# Calculated band gap and ionisation energy of films that contain phosphorus

The table below lists the band gap and ionisation energy of 10 films that contain phosphorus, as calculated with PBE in CP2K. Prior to these calculations, the crystal structures had been relaxed with r2SCAN.

```
crystal           crystal structure                    film  band gap (eV)  ionisation energy (eV)
AlP(10-10)                 wurtzite                   6.7 Å           1.98                     6.0
GaIn4P5(11-20)                  R3m                   4.1 Å           1.90                     5.5
Al3AsPN(11-20)                 P3m1                   3.7 Å           1.66                     5.7
Ag3PS4(100)                  Pmn2_1                  15.1 Å           1.61                     5.6
Sr3P4(010)                     Fdd2                   8.6 Å           1.04                     3.2
Al2BAsP2(100)                  Imm2                   7.3 Å           1.02                     5.5
Al7As5P2(110)                     –  14 Å, P at the surface           0.87                     5.4
In2AsP(11-20)                   R3m                   6.3 Å           0.61                     5.1
OsP2(010)                      Pnnm                  14.7 Å           0.53                     5.4
Ga4SbAsP2(11-20)                R3m                   6.1 Å           0.28                     5.0
```

- The ionisation energy ranges from 3.2 eV for Sr3P4(010) to 6.0 eV for AlP(10-10).
- In general, the higher the ionisation energy, the larger the band gap, with some exceptions.
- One departure from the trend concerns OsP2(010) and Sr3P4(010). With an ionisation energy of 5.4 eV, OsP2(010) lies above Sr3P4(010) at 3.2 eV, but its band gap, 0.53 eV, is smaller than that of Sr3P4(010), 1.04 eV.
- GaIn4P5(11-20) and Al7As5P2(110) show that a similar ionisation energy need not imply a similar band gap: their ionisation energies are 5.5 eV and 5.4 eV, their band gaps 1.90 eV and 0.87 eV.